**Computed volume per atom and density across crystals of space group P4/nmm**

Here we compare volume per atom and density for 17 crystals of space group P4/nmm. The values come from calculations with PBE, run in VASP. Unlike the other values, the mean atomic mass is not computed. It is read off the formula.

```
crystal,mean atomic mass (u),volume per atom (Å³),density (g/cm³)
FeNi,57,11.3,8.429
VMnP,46,12.1,6.255
ScPdC2,44,12.2,5.960
LiFeAs,46,14.6,5.230
MoSO,48,15.5,5.151
FeAgAs,80,15.5,8.510
HfNiGe,103,15.7,10.927
AuPt,196,16.7,19.464
PdSiGe,69,16.8,6.839
ZrCoAs,75,18.0,6.910
LaIr2As2,135,19.0,11.776
LaBeSbO,71,20.0,5.929
Ta2Se,147,20.3,12.014
LaZn2GaAs,83,20.5,6.713
YAgAs2,87,20.7,6.958
LaCu2Sn2,101,21.9,7.624
Pb2SeS,131,28.6,7.621
```

Compare the two ends. Pb2SeS shows the largest volume per atom, 28.6 Å³. FeNi shows the smallest volume per atom, 11.3 Å³. Crystals with a higher mean atomic mass mostly have a larger volume per atom as well. The trend is not strict. One exception is AuPt compared with LaZn2GaAs. The mean atomic mass of AuPt is higher (196 u against 83 u). Its volume per atom, 16.7 Å³, is still smaller than the 20.5 Å³ of LaZn2GaAs. A mean volume per atom of 13.8 Å³ holds for the 3 crystals that contain iron. The remaining crystals average 18.4 Å³.